### Mean nearest-neighbour distance, surface energy and work function of films with (110) faces

This table covers 8 films with (110) faces. Their mean nearest-neighbour distance, surface energy and work function were calculated in VASP at the r2SCAN level.

| crystal | crystal structure | film | mean nearest-neighbour distance (Å) | surface energy (J/m²) | work function (eV) |
|---|---|---|---|---|---|
| GaN(110) | rock salt | 7.5 Å | 2.034 | 2.165 | 4.8 |
| HfTiN2(110) | P4/mmm | 6.6 Å | 2.132 | 1.581 | 2.3 |
| NbAlRu2(110) | Heusler | 4.3 Å | 2.527 | 2.637 | 4.6 |
| Al3CuRu(110) | I4mm | 4.4 Å | 2.555 | 1.461 | 4.6 |
| HfNiSn(110) | half-Heusler | 10.8 Å | 2.565 | 2.109 | 4.3 |
| Pd8Mo(110) | I4/mmm | 5.8 Å | 2.680 | 1.576 | 4.8 |
| ThS(110) | rock salt | 8.0 Å | 2.822 | 1.351 | 3.1 |
| SrHf5(110) | P2/m | 8.3 Å | 2.966 | 1.225 | 3.0 |

Broadly, a higher surface energy goes with a smaller mean nearest-neighbour distance in this set. Despite a surface energy of 2.637 J/m², higher than the 2.165 J/m² of GaN(110), NbAlRu2(110) has a mean nearest-neighbour distance of 2.527 Å, which is larger than the 2.034 Å of GaN(110). The surface energy of HfTiN2(110) is 1.581 J/m² and that of Pd8Mo(110) is 1.576 J/m², nearly equal, but the mean nearest-neighbour distances differ clearly, 2.132 Å versus 2.680 Å.